**Computed density of states near the Fermi level, density, lattice parameter a and Fermi velocity for crystals of the WC type**

In the following table, 8 crystals of the WC type are compared by their density of states near the Fermi level, density, lattice parameter a and Fermi velocity, as calculated with PBE in ABINIT 10.8.3.

```
crystal  DOS within 0.2 eV of the Fermi level (states/eV per atom)  density (g/cm³)   a (Å)  mean Fermi velocity (×10⁵ m/s)
MoC                                                          0.216            8.609  2.9168                            5.50
TaAl                                                         0.485            9.989  2.9342                            5.87
AlAg                                                         0.256            6.618  2.9631                           10.02
WSi                                                          0.324           11.692  3.1445                            4.87
ZrHf                                                         0.906            9.759  3.2159                            3.16
AlSb                                                         0.526            5.379  3.2556                           12.03
GaSb                                                         0.493            6.554  3.3265                           10.95
InSb                                                         0.530            7.080  3.3960                           10.56
```

The largest lattice parameter a belongs to InSb (3.3960 Å), the smallest to MoC (2.9168 Å). There is a general tendency for the density of states near the Fermi level to be higher when the lattice parameter a is larger. The tendency does not hold for GaSb and ZrHf: GaSb has the larger lattice parameter a of the two, 3.3265 Å against 3.2159 Å, but its density of states near the Fermi level, 0.493 states/eV per atom, is lower than that of ZrHf, 0.906 states/eV per atom. For the 3 crystals that contain antimony, the mean lattice parameter a comes to 3.3260 Å, whereas the other crystals average 3.0349 Å.